Comparing crystals that contain aluminium by elastic constant C33 and elastic constant C44

Using PET-MAD-S 1.6 in UPET 0.3.1, we calculated the elastic constant C33 and elastic constant C44 of 10 crystals that contain aluminium, and the results are collected in the table below.

| crystal | C33 (GPa) | C44 (GPa) |
|---|---|---|
| NaAlSeS (R3m) | 53 | 5 |
| ScAlAs2 (P3m1) | 99 | 5 |
| AlGaIn2Sn8P4 (P-6m2) | 74 | 11 |
| AlIn2Sb2As (I-4m2) | 69 | 32 |
| Al3GaInAs5 (R3m) | 131 | 32 |
| Al3GaPd4 (R3) | 230 | 63 |
| Al5PC3 (P6_3mc) | 327 | 67 |
| Al5In2BN8 (P3m1) | 388 | 71 |
| Sc5Al3N8 (P3m1) | 165 | 76 |
| AlGa4BN6 (P3m1) | 478 | 98 |

On the whole, crystals with a higher elastic constant C44 also have a higher elastic constant C33, though the rule is not strict. The trend is not without exceptions. The elastic constant C44 of AlIn2Sb2As is higher than that of ScAlAs2, 32 GPa compared with 5 GPa, but the elastic constant C33 of AlIn2Sb2As is lower: 69 GPa against 99 GPa. No crystal in the table has an elastic constant C33 above that of AlGa4BN6, which comes to 478 GPa, and none falls below that of NaAlSeS, at 53 GPa.